## Calculated volume per atom and elastic constant C44 for crystals that contain titanium

Calculated volume per atom and elastic constant C44 are given for 12 crystals that contain titanium. The calculations were done with PET-MAD-S 1.6 in UPET.

| crystal | structure | volume per atom (Å³) | C44 (GPa) |
|---|---|---|---|
| CsTi2PC | P4mm | 24.403 | 0.8 |
| Ti2TaW | Heusler | 16.679 | 25.3 |
| Ti7Nb | Im-3m | 17.411 | 32.7 |
| Zr2TiAl | P4/mmm | 19.960 | 64.2 |
| TiSnC2 | P-4m2 | 14.629 | 70.2 |
| TiMoC | P31m | 12.649 | 109.3 |
| Hf3TiAl2C2 | P3m1 | 15.759 | 114.4 |
| Ti3Nb3Al2C4 | P3m1 | 12.974 | 152.6 |
| Ti2MoSiC2 | P6_3mc | 11.951 | 155.0 |
| TiMoCN | R3m | 10.017 | 167.2 |
| Ti2Ta2VC5 | R-3m | 10.314 | 198.8 |
| Ti3Ta2NbC6 | P3m1 | 10.685 | 200.8 |

Crystals with a larger volume per atom mostly have a lower elastic constant C44. This is a tendency, not a strict rule. One exception is Zr2TiAl compared with Ti2TaW: Zr2TiAl has the larger volume per atom of the two (19.960 Å³ against 16.679 Å³), yet its elastic constant C44 is higher (64.2 GPa against 25.3 GPa). Ti3Ta2NbC6 and TiMoCN form a further exception. Volume per atom: 10.685 Å³ for Ti3Ta2NbC6, 10.017 Å³ for TiMoCN. So the larger volume per atom belongs to Ti3Ta2NbC6. Elastic constant C44: 200.8 GPa for Ti3Ta2NbC6, 167.2 GPa for TiMoCN. Against the tendency, the elastic constant C44 of Ti3Ta2NbC6 is higher.